For 7 crystals that contain ruthenium, the table gives degree of spin polarisation near the Fermi level, net spin moment per atom and Fermi velocity as calculated with r2SCAN in the unnamed plane-wave code.

```
crystal    structure  degree of spin polarisation (%)  net moment per atom (μB)  mean Fermi velocity (×10⁵ m/s)
TaRu2Ge       P4/mmm                            34.94                     0.187                           3.945
MnCoRuSi       F-43m                            85.20                     1.009                           1.866
FeRu       CsCl type                            69.63                     1.976                           3.121
AlRu3          Fm-3m                            50.68                     0.644                           2.613
AgRu3     Cu3Au type                             3.51                     0.976                           4.986
CoRu2Sn      Heusler                            59.33                     1.001                           3.666
Fe2RuSn        F-43m                            38.28                     1.421                           3.700
```

AgRu3 has the highest Fermi velocity, 4.986 ×10⁵ m/s, and MnCoRuSi the lowest, 1.866 ×10⁵ m/s. Fermi velocity and degree of spin polarisation near the Fermi level tend to move in opposite directions, a higher Fermi velocity mostly paired with a lower degree of spin polarisation near the Fermi level. FeRu and AlRu3 run against this: FeRu has the higher Fermi velocity (3.121 ×10⁵ m/s against 2.613 ×10⁵ m/s), yet its degree of spin polarisation near the Fermi level is higher (69.63 % against 50.68 %).